Maximum shift of a host atom, defect formation energy and outward shift of the neighbours of nitrogen vacancies

For 10 nitrogen vacancies I have computed the maximum shift of a host atom, defect formation energy and outward shift of the neighbours with SevenNet-0+D3(BJ), using SevenNet. The results are collected in the table below.

| crystal | crystal structure | defect | max. shift of a host atom (Å) | defect formation energy (eV) | mean outward shift of neighbours (Å) |
|---|---|---|---|---|---|
| YScAl2In2N6 | P3m1 | N vacancy (site 2 of 6), cell of 35 atoms | 0.253 | 1.810 | 0.068 |
| Li3N | P6/mmm | N vacancy, cell of 31 atoms | 0.981 | 2.648 | 0.173 |
| MgGeN2 | P3m1 | N vacancy (next to 3 Ge and 1 Mg), +2% biaxial strain in the (0001) plane, cell of 35 atoms | 0.079 | 2.057 | -0.008 |
| Hf2BrN2Cl | R3m | N vacancy (site 2 of 2), cell of 23 atoms | 0.128 | 4.091 | 0.025 |
| TiSiN2O | Cc | N vacancy (next to 2 Si and 1 Ti), cell of 29 atoms | 0.226 | 4.366 | -0.197 |
| Sc7InN8 | Cmmm | N vacancy (site 4 of 4), cell of 31 atoms | 0.128 | 4.088 | 0.091 |
| Si4SeN4O | Cm | N vacancy (site 2 of 2), cell of 29 atoms | 0.233 | 4.130 | -0.183 |
| Si3Ge3N8 | C2 | N vacancy (site 3 of 4), cell of 27 atoms | 0.297 | 3.989 | -0.065 |
| Al2GaInN4 | Cm | N vacancy (site 8 of 8), cell of 31 atoms | 0.286 | 3.206 | -0.053 |
| AlGa2N3 | Imm2 | N vacancy (next to 1 Al and 3 Ga), cell of 29 atoms | 0.180 | 4.910 | -0.117 |

No crystal in the table exceeds the N vacancy in AlGa2N3 in defect formation energy (4.910 eV), and none falls below the N vacancy in YScAl2In2N6 (1.810 eV). I find that outward shift of the neighbours and defect formation energy tend to move in opposite directions: where the outward shift of the neighbours is larger, the defect formation energy is usually lower. A counterexample: the N vacancy in Sc7InN8 (outward shift of the neighbours 0.091 Å, defect formation energy 4.088 eV) and the N vacancy in MgGeN2 (outward shift of the neighbours -0.008 Å, defect formation energy 2.057 eV). The outward shift of the neighbours of the N vacancy in Sc7InN8 is larger, yet its defect formation energy is higher. I find another exception in the N vacancy in Li3N and the N vacancy in YScAl2In2N6. With an outward shift of the neighbours of 0.173 Å, the N vacancy in Li3N exceeds the N vacancy in YScAl2In2N6 (0.068 Å), but the defect formation energy of the N vacancy in Li3N, 2.648 eV, is higher than the 1.810 eV found for the N vacancy in YScAl2In2N6. The defect energies here assume that any atom added or removed is exchanged with its pure element. The defects themselves are neutral.